Calculations with SevenNet-l3i5 in SevenNet 0.13.0 gave the maximum zone-centre phonon frequency without LO shift, shear modulus and minimum optical phonon frequency of the 10 crystals of space group Pm shown below.

| crystal | max. phonon at Γ, no LO shift (cm⁻¹) | shear modulus (GPa) | min. optical phonon at Γ (cm⁻¹) |
|---|---|---|---|
| Li2Zn2GaSb | 283.4 | 12.3 | 23.5 |
| Mg3CdCu2Te6 | 246.5 | 11.2 | 24.7 |
| Cu4BiAs3S4 | 312.4 | 16.6 | 27.9 |
| In3Ag2AuSn2 | 136.1 | 6.2 | 30.4 |
| SrZrHfPbO6 | 716.6 | 57.8 | 51.7 |
| Ni3PtSi2Pb2 | 404.5 | 25.9 | 51.8 |
| Co3Ru3WMo | 258.7 | 64.6 | 56.0 |
| Al3Ga3Ni2Pt2 | 325.4 | 37.6 | 63.7 |
| Ni3Pd2PtSi2 | 359.4 | 48.3 | 89.8 |
| Co2Ru2Si3Ge | 419.6 | 68.4 | 110.9 |

- Where the minimum optical phonon frequency is higher, the shear modulus is mostly higher too.
- The trend does not hold for In3Ag2AuSn2 against Li2Zn2GaSb. Although In3Ag2AuSn2 has a higher minimum optical phonon frequency, 30.4 cm⁻¹ compared with 23.5 cm⁻¹, its shear modulus of 6.2 GPa is lower than the 12.3 GPa of Li2Zn2GaSb.
- A further exception is Al3Ga3Ni2Pt2, which has a higher minimum optical phonon frequency than SrZrHfPbO6 (63.7 cm⁻¹ against 51.7 cm⁻¹), yet its shear modulus is lower: 37.6 GPa against 57.8 GPa.